**Calculated volume per atom, formation energy, density and density of states near the Fermi level of crystals of space group Pm**

Each row gives the volume per atom, formation energy, density and density of states near the Fermi level of one of 8 crystals of space group Pm, as calculated with PBEsol in VASP 6.6.1.

```
crystal	volume per atom (Å³)	formation energy (eV/atom)	density (g/cm³)	DOS within 0.2 eV of the Fermi level (states/eV per atom)
LiAgH2O2	10.164	-0.9616	4.1	0.04
Pt3IrSi4	14.649	-0.7733	12.6	0.23
Pt3IrSi2Ge2	15.270	-0.6263	13.3	0.25
Ir4SiGe3	15.092	-0.4270	14.0	0.53
NiAg2Sn	16.302	0.0073	10.0	0.44
NiCu2Ag3Sn2	15.814	0.0156	9.8	0.36
NaHfAl4	18.728	0.0406	4.6	0.50
CuAg5Sb2	17.974	0.0545	9.8	0.24
```

- The largest volume per atom in the table belongs to NaHfAl4 (18.728 Å³), the smallest to LiAgH2O2 (10.164 Å³).
- The tendency is clear but not strict: a higher formation energy usually means a larger volume per atom.
- Ir4SiGe3 and Pt3IrSi2Ge2 do not fit. The formation energy is higher for Ir4SiGe3 (-0.4270 eV/atom against -0.6263 eV/atom), while the volume per atom of Ir4SiGe3 is smaller (15.092 Å³ against 15.270 Å³).